### Crystals of two elements: calculated bulk moduli

We calculate the bulk moduli of 12 crystals of two elements with RPBE, using the unnamed code, and collect the results in the table below. Note the difference in origin: the calculations give the other values, while the formula gives the mean atomic mass.

| crystal | bulk modulus (GPa) | mean atomic mass (u) |
|---|---|---|
| Li2O (antifluorite) | 73 | 9.96 |
| Na2O (antifluorite) | 40 | 20.66 |
| TiAl3 (I4/mmm) | 101 | 32.20 |
| NiSi2 (fluorite) | 139 | 38.29 |
| NiAl (CsCl type) | 149 | 42.84 |
| CoAl (CsCl type) | 169 | 42.96 |
| RuAl (CsCl type) | 194 | 64.03 |
| NiAs (NiAs type) | 123 | 66.81 |
| PtAl2 (fluorite) | 124 | 83.01 |
| AuAl2 (fluorite) | 99 | 83.64 |
| LaSe (rock salt) | 63 | 108.94 |
| Sb2Te3 (tetradymite) | 1 | 125.26 |

In this table the mean atomic mass does not follow the bulk modulus in any clear way. If you average the bulk modulus over the 6 crystals that contain aluminium, you get 139 GPa. For the remaining crystals you get 73 GPa.